For 14 crystals of three elements, formation energy and mean nearest-neighbour distance were calculated with vdW-DF-cx, using SIESTA. The results are collected below. The mean atomic masses were not computed but derived from the formulas.

```
crystal      structure  formation energy (eV/atom)  mean atomic mass (u)  mean nearest-neighbour distance (Å)
TlPt5Pb         P4/mmm                       0.095                   198                               2.8189
CdAuSn2          P-3m1                      -0.046                   137                               2.8457
Y2Pd2Pb         P4/mbm                      -0.880                   120                               2.8590
Ni3AuSn4          Pmma                      -0.152                   106                               2.5926
TiPtSi    half-Heusler                      -0.935                    90                               2.5421
CsPbF3             R3c                      -2.719                    79                               2.5316
SnPbO3          P4/mbm                      -1.574                    75                               2.1972
HfTiN2            C2/m                      -2.083                    64                               2.1688
Li2InPd          F-43m                      -0.443                    59                               2.7659
ZnCdO2            P3m1                      -1.405                    52                               2.0339
CaCdO2          P4/mmm                      -2.031                    46                               2.2632
CrSbO3             R3c                      -1.667                    44                               2.0202
Sc5InN6           C2/m                      -1.988                    35                               2.2259
CrBC              R-3m                       0.280                    25                               1.7850
```

The mean nearest-neighbour distance ranges from 1.7850 Å for CrBC to 2.8590 Å for Y2Pd2Pb. A larger mean nearest-neighbour distance tends to come with a higher mean atomic mass. Compare Li2InPd and CsPbF3. With 2.7659 Å, the mean nearest-neighbour distance of Li2InPd is larger than the 2.5316 Å of CsPbF3, yet its mean atomic mass, 59 u, is lower than 79 u.